# Mean nearest-neighbour distance, band gap and density across crystals of space group I4mm that contain germanium

Mean nearest-neighbour distance, band gap and density, calculated with PBEsol in Quantum ESPRESSO, for 6 crystals of space group I4mm that contain germanium. Values are below.

```
crystal,mean nearest-neighbour distance (Å),band gap (eV),density (g/cm³)
Ca3HfGeO7,2.03,2.93,5.302
Sr3HfGeO7,2.09,2.75,6.446
Ba3HfGeO7,2.17,2.44,7.292
Ta2VWSi6Ge2,2.62,0.00,8.951
TiW2Si5Ge,2.62,0.00,8.438
HfTiCu2Ge2,2.55,0.00,9.245
```

Where the mean nearest-neighbour distance is larger, the band gap is mostly smaller. One element changes down a group: Ca3HfGeO7 2.93 eV, Sr3HfGeO7 2.75 eV, Ba3HfGeO7 2.44 eV. Band gap falls at each step. Split the table. The 3 crystals that contain oxygen have a mean band gap of 2.71 eV. The remaining ones have 0.00 eV.